For 15 germanium vacancies, the defect formation energy, outward shift of the neighbours and maximum shift of a host atom were calculated with r2SCAN using the unnamed code and are given below.

| crystal | crystal structure | defect | defect formation energy (eV) | mean outward shift of neighbours (Å) | max. shift of a host atom (Å) |
|---|---|---|---|---|---|
| Ag2GeO3 | Pmmn | Ge vacancy, cell of 23 atoms | 8.1 | 0.38 | 0.5 |
| Mg2HfGeO6 | R3 | Ge vacancy, cell of 39 atoms | 11.0 | 0.27 | 0.3 |
| Si2GeN4 | Imma | Ge vacancy, cell of 55 atoms | 6.8 | 0.07 | 0.1 |
| K2GeAs2 | Ibam | Ge vacancy, cell of 29 atoms | 3.3 | 0.06 | 0.2 |
| IrGeP | Pmn2_1 | Ge vacancy, cell of 23 atoms | 2.7 | 0.04 | 0.3 |
| Si2GeO6 | C2 | Ge vacancy, cell of 35 atoms | 12.7 | 0.03 | 0.2 |
| LiPd2Ge | Heusler | Ge vacancy, cell of 31 atoms | 2.1 | 0.02 | 0.0 |
| Cu3Ge | P6_3/mmc | Ge vacancy, cell of 23 atoms | 1.0 | −0.03 | 0.1 |
| SiGe | P3m1 | Ge vacancy (next to 4 Ge), cell of 53 atoms | 2.7 | −0.20 | 0.3 |
| Si4GeC | P3m1 | Ge vacancy, cell of 23 atoms | 2.5 | −0.28 | 0.3 |
| Si3Ge2SnC2 | P3m1 | Ge vacancy (site 2 of 2), cell of 31 atoms | 1.9 | −0.30 | 0.4 |
| GeSn | zinc blende | Ge vacancy, cell of 31 atoms | 2.2 | −0.33 | 0.3 |
| GePb2 | I-4m2 | Ge vacancy, cell of 29 atoms | 0.7 | −0.51 | 0.7 |
| Ge4Se7S | C2 | Ge vacancy (next to 4 Se), cell of 35 atoms | 2.7 | −0.61 | 1.0 |
| Si4Ge5Sn | I-4m2 | Ge vacancy (site 1 of 3), cell of 29 atoms | 1.5 | −0.64 | 2.4 |

A larger outward shift of the neighbours mostly goes with a higher defect formation energy. The trend does not hold for the Ge vacancy in Cu3Ge and the Ge vacancy in Ge4Se7S. Although the outward shift of the neighbours of the Ge vacancy in Cu3Ge is larger (−0.03 Å versus −0.61 Å), its defect formation energy, 1.0 eV, is lower than that of the Ge vacancy in Ge4Se7S, 2.7 eV. A mean outward shift of the neighbours of 0.23 Å is found for the 3 crystals that contain oxygen, against −0.23 Å for all others. The Ge vacancy in Ag2GeO3 has the largest outward shift of the neighbours in the table at 0.38 Å, while the Ge vacancy in Si4Ge5Sn has the smallest at −0.64 Å. The defects considered carry no charge. Their energies are given for atoms exchanged with the pure elements.